Computed change in volume per atom and density of states near the Fermi level for point defects in crystals that contain nickel

We calculated the change in volume per atom and density of states near the Fermi level of 12 point defects in crystals that contain nickel using PBE as implemented in CP2K, and the results are collected in the following table.

| crystal | crystal structure | defect | change in volume (%) | DOS within 0.4 eV of the Fermi level (states/eV per atom) |
|---|---|---|---|---|
| NiPtSi2 | Pmn2_1 | 12.5% In | 4.2 | 0.29 |
| CoNi4Si10 | I4/mmm | 10% As | 3.1 | 0.32 |
| LuNi2B2C | I4/mmm | 25% Al | 3.7 | 0.35 |
| Al3Ni | Cmmm | 25% Pd | 2.2 | 0.40 |
| Ni8Si3Ge | Pm | 6.25% Au | 3.2 | 0.45 |
| TiNiPt2Si4 | Pm | 25% Al | 1.3 | 0.46 |
| SrNiAgAs2 | I-4m2 | 10% P, +2% biaxial strain in the (001) plane | -1.2 | 0.47 |
| Hf3Ni2Si3 | Cmcm | 16.7% Ge | 1.0 | 0.47 |
| NiAsSe | P2_13 | Te-doped, cell of 24 atoms | 1.8 | 0.51 |
| LaNi2As2 | P4/nmm | 25% Si | -1.2 | 0.53 |
| Ni5Te8 | P-3m1 | Co-doped, cell of 26 atoms | 0.4 | 0.63 |
| AlNi | R-3m | 25% Co | -0.6 | 0.67 |

Among the crystals in the table, AlNi with 25% Co has the highest density of states near the Fermi level (0.67 states/eV per atom), whereas NiPtSi2 with 12.5% In has the lowest (0.29 states/eV per atom). In general, a higher density of states near the Fermi level goes along with a smaller change in volume per atom in this set.

For Co-doped Ni5Te8 and SrNiAgAs2 with 10% P the tendency does not hold. With 0.63 states/eV per atom, the density of states near the Fermi level of Co-doped Ni5Te8 is higher than the 0.47 states/eV per atom of SrNiAgAs2 with 10% P, yet its change in volume per atom, 0.4 %, is larger than -1.2 %. The 5 crystals that contain silicon have a mean density of states near the Fermi level of 0.40 states/eV per atom, while the remaining ones average 0.51 states/eV per atom.